This entry collects electron affinity, ionisation energy and band gap for 6 films that contain strontium. None of the values is measured: I calculated all of them in SIESTA with PBEsol. Before these calculations I relaxed the crystal structures with a different method, HSE06.

\begin{tabular}{lrrrrr}
\hline
crystal & crystal structure & film & electron affinity (eV) & ionisation energy (eV) & band gap (eV) \\
\hline
SrSnO3(001) & Pnma & 5.7 Å & 2.6 & 4.614 & 2.048 \\
SrZn2P2(11-20) & P-3m1 & 4.0 Å & 2.3 & 4.059 & 1.740 \\
Sr5TeSe4(001) & I4/m & 6.3 Å & 1.8 & 4.475 & 2.644 \\
Sr2MgSb2(100) & Cmc2\_1 & 4.7 Å & 2.6 & 3.390 & 0.752 \\
Sr3Al2O6(101) & I4/mmm & 3.7 Å & 1.9 & 4.721 & 2.862 \\
Sr2NF(001) & Fd-3m & 7.9 Å & 0.3 & 1.658 & 1.309 \\
\hline
\end{tabular}

A larger band gap mostly goes with a higher ionisation energy in this table. The ionisation energy of Sr5TeSe4(001) is lower than that of SrSnO3(001) (4.475 eV against 4.614 eV), even though Sr5TeSe4(001) has the larger band gap (2.644 eV against 2.048 eV). Of the crystals listed, Sr3Al2O6(101) has the largest band gap, 2.862 eV, and Sr2MgSb2(100) the smallest, 0.752 eV.